### Values of densities of states near the Fermi level in crystals that contain yttrium

We computed the densities of states near the Fermi level of 7 crystals that contain yttrium at the PBE level in Quantum ESPRESSO, and the table gathers the values. The mean atomic mass in the table is not a calculated quantity. It follows directly from the chemical formula.

| crystal | structure | mean atomic mass (u) | DOS within 0.2 eV of the Fermi level (states/eV per atom) |
|---|---|---|---|
| Y2TiMnO6 | P4/mmm | 37.66 | 0.33 |
| Y2TiCoO6 | P4/mmm | 38.06 | 0.18 |
| KYNb2O6 | P4/mmm | 40.98 | 0.31 |
| YFe2B2 | I4/mmm | 44.44 | 0.73 |
| YRh3B | Pm-3m | 81.69 | 0.72 |
| YGa2Pt2 | I4/mmm | 123.70 | 0.50 |
| YPt3 | Cu3Au type | 168.54 | 0.73 |

With a nearly equal density of states near the Fermi level (0.72 states/eV per atom versus 0.73 states/eV per atom), YRh3B and YPt3 still have a markedly different mean atomic mass, 81.69 u versus 168.54 u. Crystals with a higher density of states near the Fermi level mostly show a higher mean atomic mass too, although not every pair need follow this.

The trend does not hold for YFe2B2 and YGa2Pt2. Although the density of states near the Fermi level of YFe2B2 is higher (0.73 states/eV per atom versus 0.50 states/eV per atom), its mean atomic mass (44.44 u) is lower than that of YGa2Pt2 (123.70 u). Splitting the table, we find a mean density of states near the Fermi level of 0.27 states/eV per atom for the 3 crystals that contain oxygen and of 0.67 states/eV per atom for all others.